This table covers 10 crystals that contain cadmium. Their band gap and formation energy were obtained from calculations with r2SCAN in VASP. Unlike the other columns, the mean atomic mass derives from the formula rather than from the calculations.

```
crystal              band gap (eV)  formation energy (eV/atom)  mean atomic mass (u)
ZnCdSi2Bi4 (I-4)               0.0                       0.206                   134
In2CdAg5 (I4/mmm)              0.0                      -0.032                   110
CdAu2GeS4 (Amm2)               0.0                      -0.177                    88
ZnCdPb10Te12 (C2/m)            0.5                      -0.453                   158
CdCu2SnS4 (I-42m)              0.3                      -0.534                    61
Cd3HgTeSeS2 (Amm2)             0.2                      -0.558                   101
Cd2SnPbS4 (Cmmm)               0.0                      -0.572                    85
InCdS2Br (C2/m)                1.8                      -0.859                    74
Mg4ZnCdO6 (Cm)                 2.4                      -2.405                    31
BaCdF4 (R-3m)                  4.5                      -3.250                    54
```

On the whole, the formation energy increases with the mean atomic mass, though the trend admits exceptions. One departure from the trend concerns ZnCdPb10Te12 and In2CdAg5. The mean atomic mass is 158 u for ZnCdPb10Te12 and 110 u for In2CdAg5, while the formation energy is -0.453 eV/atom and -0.032 eV/atom respectively, so the formation energy of ZnCdPb10Te12 is lower. Likewise, Cd2SnPbS4 and CdCu2SnS4 do not follow the pattern. With 85 u, Cd2SnPbS4 has the higher mean atomic mass of the two, compared with 61 u for CdCu2SnS4, yet the formation energy of Cd2SnPbS4 (-0.572 eV/atom) is lower than that of CdCu2SnS4 (-0.534 eV/atom). ZnCdSi2Bi4 shows the highest formation energy in the table (0.206 eV/atom), while BaCdF4 shows the lowest formation energy (-3.250 eV/atom).